The table lists the mean nearest-neighbour distance and elastic constant C12 of 17 crystals that contain oxygen. All values were calculated with LAK in VASP 6.6.1.

| crystal | structure | mean nearest-neighbour distance (Å) | C12 (GPa) |
|---|---|---|---|
| BeSeO4 | I-4 | 1.630 | -9.3 |
| SrPbO3 | cubic perovskite | 2.316 | 53.4 |
| KNbO3 | R3m | 2.054 | 78.9 |
| CsAlO2 | Fd-3m | 2.171 | 86.5 |
| RbAlO2 | Fd-3m | 2.138 | 89.4 |
| ZrSnO3 | cubic perovskite | 2.268 | 90.3 |
| ZrGeO3 | cubic perovskite | 2.247 | 90.4 |
| CaSnO3 | cubic perovskite | 2.183 | 93.7 |
| SrSnO3 | cubic perovskite | 2.209 | 94.8 |
| BaSnO3 | cubic perovskite | 2.256 | 95.2 |
| HfPbO3 | cubic perovskite | 2.245 | 97.3 |
| HfO2 | fluorite | 2.196 | 98.0 |
| MgSnO3 | cubic perovskite | 2.164 | 101.1 |
| SrTiO3 | cubic perovskite | 2.135 | 101.4 |
| TiGeO3 | cubic perovskite | 2.112 | 119.5 |
| NiO | rock salt | 2.120 | 131.9 |
| ZnO | rock salt | 2.162 | 151.0 |

The highest elastic constant C12 in the table is that of ZnO. The lowest is that of BeSeO4. In this table, knowing the elastic constant C12 of a crystal tells us little about its mean nearest-neighbour distance. The series MgSnO3 101.1 GPa, CaSnO3 93.7 GPa, SrSnO3 94.8 GPa, BaSnO3 95.2 GPa replaces one element by the next one down its group. The elastic constant C12 shows no steady trend along it.